Density of states near the Fermi level, distance to the site's neighbours and change in volume per atom for a set of point defects in crystals that contain cobalt

For 14 point defects in crystals that contain cobalt, we calculated the density of states near the Fermi level, distance to the site's neighbours and change in volume per atom with PBEsol, using the unnamed code. The results are collected in the table below.

\begin{tabular}{lrrrrr}
\hline
crystal & crystal structure & defect & DOS within 0.4 eV of the Fermi level (states/eV per atom) & mean distance to neighbours (Å) & change in volume (\%) \\
\hline
Co2NiS4 & spinel & 12.5\% As & 0.43 & 2.3718 & 1.204 \\
Mn2Fe2CoNi11 & Pmmm & Cu-doped, cell of 32 atoms & 1.05 & 2.4715 & -0.143 \\
CoCu4 & C2/m & 4.17\% Ni & 0.73 & 2.4973 & -0.342 \\
Ti4Co7Ge6 & Im-3m & 16.7\% Sb & 0.89 & 2.4915 & 3.292 \\
FeCo3 & P-6m2 & Pt-doped, cell of 36 atoms & 1.16 & 2.5246 & 1.540 \\
Mn2CoNiP2 & P2\_1/m & 25\% Fe & 0.65 & 2.5821 & -1.091 \\
Hf4Co7Ge6 & Im-3m & Ti-doped, cell of 34 atoms & 0.55 & 2.7208 & -0.852 \\
Co2Cu & P2/m & 8.33\% Pd & 1.12 & 2.5259 & 1.111 \\
CoSi & CsCl type & 6.25\% In & 0.74 & 2.6040 & 4.636 \\
Fe8Co5Ni3 & Cmmm & Ga-doped, cell of 32 atoms & 1.10 & 2.5162 & -1.015 \\
Fe2Co3Ni3 & P-4m2 & Cu-doped, cell of 32 atoms & 0.97 & 2.4706 & -0.003 \\
CoNiSi2 & Pmn2\_1 & 6.25\% Sb, −1.5\% biaxial strain in the (100) plane & 0.31 & 2.5239 & 2.329 \\
CoNi3Si4 & Pm & 16.7\% Al, +2\% biaxial strain in the (100) plane & 0.33 & 2.5668 & 2.139 \\
Li4In2CoCu & R3m & Ni-doped, cell of 32 atoms & 0.54 & 2.5783 & -1.634 \\
\hline
\end{tabular}

We see no clear connection between the density of states near the Fermi level and the distance to the site's neighbours among these crystals. Ti-doped Hf4Co7Ge6 has the largest distance to the site's neighbours in the table, 2.7208 Å, and Co2NiS4 with 12.5% As the smallest, 2.3718 Å.